## Films with (100) faces that contain oxygen: band gap and ionisation energy

optB86b-vdW calculations in VASP supplied the band gap and ionisation energy of the 6 films with (100) faces that contain oxygen in the following table. Before these calculations, all structures were relaxed with PBE.

```
crystal	crystal structure	film	band gap (eV)	ionisation energy (eV)
SiO2(100)	P4_12_12	5.1 Å	5.55	8.699
HfGeO4(100)	Cmmm	9.8 Å	0.58	7.916
TiO2(100)	rutile	9.3 Å	2.40	7.862
SiGeO4(100)	P2_1	13.2 Å	1.07	7.081
ZrGeO4(100)	I-4m2	7.7 Å	2.64	6.845
TiSiO4(100)	Pmn2_1	8.5 Å	2.13	6.444
```

Ordering the crystals by ionisation energy does not bring the band gap into any recognisable order. SiO2(100) shows the highest ionisation energy in the table (8.699 eV), TiSiO4(100) the lowest (6.444 eV).